### Crystals that contain strontium: density, degree of spin polarisation near the Fermi level and maximum atomic spin moment

The table below lists the density, degree of spin polarisation near the Fermi level and maximum atomic spin moment of 9 crystals that contain strontium. All values were calculated with PBE in VASP 6.6.1.

| crystal | structure | density (g/cm³) | degree of spin polarisation (%) | max. spin moment of an atom (μB) |
|---|---|---|---|---|
| SrMnPb2 | I4/mmm | 7.6 | 15.37 | 3.76 |
| BaSrMgReO6 | F-43m | 6.7 | 77.89 | 0.73 |
| Sr2CoWS6 | Fm-3m | 4.9 | 8.92 | 1.19 |
| Sr2MnOsO6 | P4/mmm | 7.0 | 33.29 | 3.19 |
| SrFeSe2N | P4/mmm | 5.5 | 33.38 | 1.34 |
| BaSrV2S6 | P-6m2 | 4.0 | 81.16 | 0.85 |
| Sr2NbRuO6 | I4/m | 6.0 | 85.89 | 0.77 |
| SrFeC2N | P4/mmm | 4.8 | 48.78 | 0.40 |
| Sr2MnReSb4 | I-4m2 | 7.0 | 10.35 | 3.23 |

SrMnPb2 came out with the largest maximum atomic spin moment, 3.76 μB, and SrFeC2N with the smallest maximum atomic spin moment, 0.40 μB. Crystals with a larger maximum atomic spin moment tended to have a higher density as well.

The trend was broken by Sr2CoWS6 and BaSrMgReO6: although the maximum atomic spin moment of Sr2CoWS6 (1.19 μB) was larger than that of BaSrMgReO6 (0.73 μB), its density (4.9 g/cm³) was lower than that of BaSrMgReO6 (6.7 g/cm³). For the 3 crystals that contain manganese, the mean maximum atomic spin moment came to 3.39 μB, compared with 0.88 μB for all the others.